Worked example: band gap on the k-point mesh and maximum atomic spin moment of crystals of space group P1

In this example, 13 crystals of space group P1 are compared. Their band gap on the k-point mesh and maximum atomic spin moment were calculated with r2SCAN, using VASP. A different method, PBE+U, had been used to relax the crystal structures before these calculations were made. A gap below 0.1 eV counts as zero.

| crystal | gap on the k-point mesh (eV) | max. spin moment of an atom (μB) |
|---|---|---|
| Mn4Sn2Sb2O13 | 0.65 | 4.53 |
| NaNiAg2F6 | 0.00 | 1.81 |
| MgTi2CrO6 | 0.37 | 3.55 |
| MnFe7Bi4O18 | 0.76 | 4.09 |
| Sr5Cr3Co2O14 | 0.35 | 3.05 |
| Na4VF7 | 1.19 | 1.86 |
| Ba3V2MoO9 | 0.00 | 1.76 |
| Sr5V3Cr2O14 | 0.00 | 2.88 |
| TlCoW2O8 | 0.73 | 3.12 |
| NbNiO3 | 0.00 | 1.52 |
| Na8Li6Fe2O9 | 0.00 | 3.52 |
| Ca4Mn2Fe7O17 | 0.00 | 4.12 |
| Mg2CdCo2O5 | 1.31 | 2.64 |

Of all crystals in the table, Mn4Sn2Sb2O13 has the largest maximum atomic spin moment, 4.53 μB, while NbNiO3 has the smallest maximum atomic spin moment, 1.52 μB. A clear link between band gap on the k-point mesh and maximum atomic spin moment is not apparent in this set of crystals. If only the 3 crystals that contain manganese are considered, a mean maximum atomic spin moment of 4.25 μB is obtained, compared with 2.57 μB for the remaining crystals.